### Defect formation energy and outward shift of the neighbours of point defects in crystals that contain phosphorus

For 19 point defects in crystals that contain phosphorus, the defect formation energy and outward shift of the neighbours were obtained from PBEsol calculations carried out in VASP, and the results are compiled below.

| crystal | crystal structure | defect | defect formation energy (eV) | mean outward shift of neighbours (Å) |
|---|---|---|---|---|
| GaInP2 | R3m | Ga-on-In antisite, cell of 28 atoms | -0.507 | -0.140 |
| Al2AsP | Cm | P-on-As antisite, −3.6% biaxial strain in the (11-20) plane, cell of 36 atoms | -0.414 | -0.062 |
| Mg4PbAs2P2 | P4/mmm | Mg-on-Pb antisite, cell of 36 atoms | -0.404 | -0.046 |
| TaNb3P4 | C2 | Nb-on-Ta antisite, cell of 32 atoms | -0.164 | 0.000 |
| MgCuPI | Pmm2 | P vacancy, cell of 31 atoms | 0.279 | 1.081 |
| Ni2AsP | P-6m2 | P vacancy, cell of 35 atoms | 0.803 | 0.274 |
| B6AsP5 | Cm | As-on-P antisite (site 5 of 5), cell of 36 atoms | 0.924 | 0.075 |
| ScAlAsP | Pmn2_1 | As-on-Al antisite, cell of 32 atoms | 1.303 | 0.049 |
| NiSi3P4 | I-42m | Ni-on-P antisite, cell of 32 atoms | 1.399 | -0.038 |
| Ga3SbP2 | I-4m2 | Ga-on-P antisite, cell of 30 atoms | 1.809 | 0.046 |
| GaIn2SbP2 | P3m1 | Sb-on-Ga antisite (next to 1 P and 3 Sb), cell of 36 atoms | 2.099 | 0.345 |
| Ga2AsP | R3m | Ga-on-As antisite, cell of 28 atoms | 2.145 | -0.016 |
| Al2Ga6AsP7 | P3m1 | P-on-Ga antisite (site 2 of 6), cell of 48 atoms | 2.540 | 0.026 |
| AlGaIn2AsP3 | Amm2 | P vacancy (next to 1 Al, 1 Ga and 2 In), cell of 31 atoms | 2.727 | -0.158 |
| GaB4P5 | Cm | P-on-B antisite (site 4 of 4), cell of 30 atoms | 2.771 | 0.228 |
| GaAlP2 | P-4m2 | P-on-Al antisite, cell of 32 atoms | 3.046 | 0.035 |
| ZrTi3P2Te4 | – | Ti vacancy (site 2 of 3), sheet, cell of 19 atoms | 3.741 | 0.063 |
| Ga3PN2 | P3m1 | Ga-on-N antisite (site 3 of 4), cell of 36 atoms | 3.794 | 0.282 |
| Al3As2P | Cc | As vacancy (site 1 of 2), cell of 35 atoms | 3.887 | -0.233 |

With 1.081 Å, the outward shift of the neighbours of the P vacancy in MgCuPI is the largest in the set. The smallest outward shift of the neighbours, -0.233 Å, is calculated for the As vacancy in Al3As2P. For the crystals considered here, outward shift of the neighbours and defect formation energy vary largely independently of each other.

The defects considered are neutral, and the pure elements serve as reference for the exchanged atoms in their energies.